### Calculated minimum direct gap and ionisation energy for films with (010) faces

Calculated with HSE06@PBE in GPAW 26.7.0, the minimum direct gap and ionisation energy of 13 films with (010) faces are collected in the table below. All calculations start from structures relaxed with r2SCAN.

| crystal | crystal structure | film | minimum direct gap (eV) | ionisation energy (eV) |
|---|---|---|---|---|
| LaLuO3(010) | P2_1/m | 5.6 Å | 4.079 | 5.1 |
| CdP2(010) | Pna2_1 | 8.2 Å | 1.450 | 5.3 |
| Cd3Te2Se(010) | Imm2 | 20.2 Å | 1.535 | 5.7 |
| Ga4InP5(010) | Cm | 7.8 Å | 2.194 | 5.8 |
| Mg3ZnCd2Te6(010) | Cm | 20.4 Å | 2.349 | 5.9 |
| Cd2TeSe(010) | Pmn2_1 | 8.9 Å | 2.001 | 5.9 |
| BiSeI(010) | Pnma | 4.2 Å | 2.882 | 6.6 |
| InAgS2(010) | Pna2_1 | 8.2 Å | 2.322 | 6.7 |
| MgZn2O3(010) | Imm2 | 19.4 Å | 3.330 | 7.6 |
| PbF2(010) | Pnma | 3.9 Å | 5.977 | 7.9 |
| PbCl2(010) | Pnma | 6.7 Å | 3.726 | 8.0 |
| NbAlO4(010) | Pbcn | 16.9 Å | 4.684 | 8.0 |
| ZrHfO4(010) | Pc | 15.1 Å | 5.364 | 8.2 |

Where the ionisation energy is higher, the minimum direct gap tends to be larger too. InAgS2(010) and LaLuO3(010) go against this tendency. The ionisation energy of InAgS2(010) is higher (6.7 eV against 5.1 eV), but its minimum direct gap is smaller (2.322 eV against 4.079 eV). For PbF2(010), ionisation energy is 7.9 eV and minimum direct gap is 5.977 eV. For PbCl2(010), ionisation energy is nearly the same at 8.0 eV, while minimum direct gap is clearly different at 3.726 eV.